Calculated effective electron mass and band gap of crystals that contain yttrium

This table lists the effective electron mass and band gap of 17 crystals that contain yttrium, calculated with r2SCAN in VASP 6.6.1. These calculations start from structures that were relaxed with PBE beforehand. Unlike the other columns, the mean atomic mass is simply worked out from each formula.

```
crystal	structure	electron mass (mₑ)	mean atomic mass (u)	band gap (eV)
YScSiGeO7	P1	0.534	31.5	5.1
YAlO3	cubic perovskite	0.479	32.8	3.4
YGaBN3	P3m1	0.231	35.2	1.5
YSc6InN8	Cmmm	0.312	36.6	0.8
Y3Al3In2N8	Cm	0.270	43.1	1.8
LuYSc2O6	Pm	0.911	45.0	3.5
Y2O3	R-3c	0.522	45.2	5.1
LaY2ScO6	R3	0.946	45.8	4.9
YGaN2	Cm	0.296	46.7	1.9
YGaN2	R-3m	0.438	46.7	2.1
Y2ScInN4	R-3m	0.431	49.2	1.2
YGa2BiO6	R3	0.638	53.3	3.4
YInPdO4	I4mm	0.224	53.4	0.4
YGaIn2N4	Cm	0.122	55.5	0.7
LuYO3	P-3m1	0.839	62.4	4.7
LaYBr3Cl3	P-6	2.536	71.7	3.9
Y4MgZnSe8	F-43m	0.271	76.9	1.2
```

The effective electron mass ranges from 0.122 mₑ for YGaIn2N4 up to 2.536 mₑ for LaYBr3Cl3. On the whole, a larger band gap goes along with a larger effective electron mass in this table. Y2O3 doesn't follow this tendency: its band gap is larger than that of LuYSc2O6 (5.1 eV against 3.5 eV), yet its effective electron mass is smaller (0.522 mₑ against 0.911 mₑ). For the 7 crystals that contain nitrogen, the mean effective electron mass comes to 0.300 mₑ. The remaining crystals average 0.790 mₑ. Calculations like these don't show whether all of these crystals can actually be made, and some of them exist only on paper.